### The formation energy, mean nearest-neighbour distance and density of states near the Fermi level of crystals that contain molybdenum, as calculated

For 13 crystals that contain molybdenum, I calculated the formation energy, mean nearest-neighbour distance and density of states near the Fermi level with RPBE in the unnamed code, and the results are in the table below. Keep in mind that the mean atomic mass comes from the formula, not from the calculations.

```
crystal            formation energy (eV/atom)  mean nearest-neighbour distance (Å)  mean atomic mass (u)  DOS within 0.2 eV of the Fermi level (states/eV per atom)
NbW2Mo (Pmmm)                           -0.08                                 2.78                   139                                                       0.43
CuPt2Mo2 (I4mm)                         -0.16                                 2.73                   129                                                       0.61
CuAg2Mo2 (I4mm)                          0.42                                 2.71                    94                                                       0.80
CuRh2Mo2 (I4mm)                         -0.05                                 2.71                    92                                                       0.82
CoMo (P4/mmm)                            0.13                                 2.56                    77                                                       0.87
CoMo (CsCl type)                         0.25                                 2.62                    77                                                       1.22
CoMo (R-3m)                              0.27                                 2.67                    77                                                       1.29
HfMoN2 (P-6m2)                          -0.60                                 2.21                    76                                                       0.63
Al2CuMo2 (I4mm)                         -0.03                                 2.69                    62                                                       0.67
ZrMoN2 (P-6m2)                          -0.65                                 2.21                    54                                                       0.51
Ba2CoMoO6 (Fm-3m)                       -2.03                                 2.16                    53                                                       0.49
Ba2FeMoO6 (Fm-3m)                       -2.11                                 2.17                    52                                                       0.22
TiMoN2 (P-6m2)                          -0.73                                 2.16                    43                                                       0.61
```

- There is a tendency for a higher density of states near the Fermi level to come with a higher formation energy.
- TiMoN2 doesn't follow this. Its density of states near the Fermi level is higher than that of NbW2Mo (0.61 states/eV per atom against 0.43 states/eV per atom), yet its formation energy, -0.73 eV/atom, is lower than the -0.08 eV/atom of NbW2Mo.
- Another case is CoMo (P4/mmm), which has a higher density of states near the Fermi level than CuAg2Mo2 (0.87 states/eV per atom vs. 0.80 states/eV per atom) and still ends up with a lower formation energy: 0.13 eV/atom, compared with 0.42 eV/atom for CuAg2Mo2.
- Of all the crystals here, CuAg2Mo2 has the highest formation energy (0.42 eV/atom) and Ba2FeMoO6 the lowest (-2.11 eV/atom).